## Crystals that contain oxygen, with density and mean nearest-neighbour distance

Listed: density and mean nearest-neighbour distance of 15 crystals that contain oxygen, computed with PET-OMAD-S in UPET 0.3.1. Mean atomic masses are taken from the formulas, not from the calculations.

```
crystal       structure  density (g/cm³)  mean nearest-neighbour distance (Å)  mean atomic mass (u)
Li8S3O            Pm-3m              1.8                               2.2364                    14
Ti3GeO8             R3m              2.0                               1.7743                    29
Si2GeCO8             P3              2.7                               1.5250                    22
GeSnO4             P321              3.5                               1.8191                    43
RbNbO3             P4mm              4.7                               2.0822                    45
Si3GeO8            Pmmm              4.8                               1.7856                    24
Na2La2Si3O10     I4/mmm              5.1                               1.8988                    33
LaVO4            I4_1/a              5.2                               1.8504                    42
ScAlGa2O6            R3              5.2                               1.9237                    31
KLaTiSnO6         F-43m              5.8                               2.1227                    44
ZnCu2O4          I4_1/a              6.0                               1.8719                    37
TaSbO5             Amm2              6.6                               1.9286                    55
BaSr2Ge3O9       P4/mmm              6.6                               2.0687                    45
Ba2ZrSnO6        P4/mmm              6.7                               2.2390                    58
HfTiRu2O8          P2/m              7.0                               1.9770                    46
```

Where the mean atomic mass is higher, the density is usually higher as well. The trend is not followed by RbNbO3 and ZnCu2O4. The mean atomic mass of RbNbO3 is higher (45 u, against 37 u for ZnCu2O4), while the density of RbNbO3, at 4.7 g/cm³, is lower than the 6.0 g/cm³ of ZnCu2O4.

Although the atoms of RbNbO3 are heavier than those of ZnCu2O4, RbNbO3 is the less dense. The reason is the volume per atom: 16.042 Å³ against 10.178 Å³. Density being mass over volume per atom, the larger volume outweighs the heavier atoms. Averaged over the 5 crystals that contain germanium, the density is 3.9 g/cm³. Over the remaining crystals it is 5.4 g/cm³. It is not shown by calculations of this kind that all these crystals can be made. Some have only been described on paper.